For 13 films with (001) faces that contain sulfur, we calculated ionisation energy and band gap with r2SCAN in VASP. The results are in the table.

```
crystal         crystal structure    film  ionisation energy (eV)  band gap (eV)
CaSO4(001)                   Cmcm  10.5 Å                    7.48            6.3
NaHS(001)                  P2_1/m  11.6 Å                    5.47            4.0
MgS(001)                rock salt  10.4 Å                    5.82            3.6
CsGaS2(001)                  C2/c   5.5 Å                    5.04            3.4
ZnS(001)                 P4_2/mnm  11.4 Å                    6.31            3.0
Na4ZnCdS4(001)               I222  21.8 Å                    5.05            2.7
AgPbAsS3(001)              P2_1/c   3.6 Å                    5.27            1.7
Pb4TeSe2S(001)               C2/m  14.2 Å                    5.50            1.4
SnS2(001)                   Fd-3m   7.8 Å                    6.21            1.4
Pb3Se2S(001)                 Immm  12.8 Å                    4.85            1.2
OsS2(001)                    Pa-3   8.4 Å                    4.98            0.8
RhSbS(001)                  P2_13   9.0 Å                    5.00            0.3
MgNb2S4(001)                 Pnnm   8.4 Å                    4.34            0.2
```

Where the ionisation energy is higher, the band gap is usually larger too. The trend fails for SnS2(001) and CsGaS2(001). SnS2(001) has the higher ionisation energy of the two, 6.21 eV against 5.04 eV. Still, its band gap is smaller, at 1.4 eV against 3.4 eV.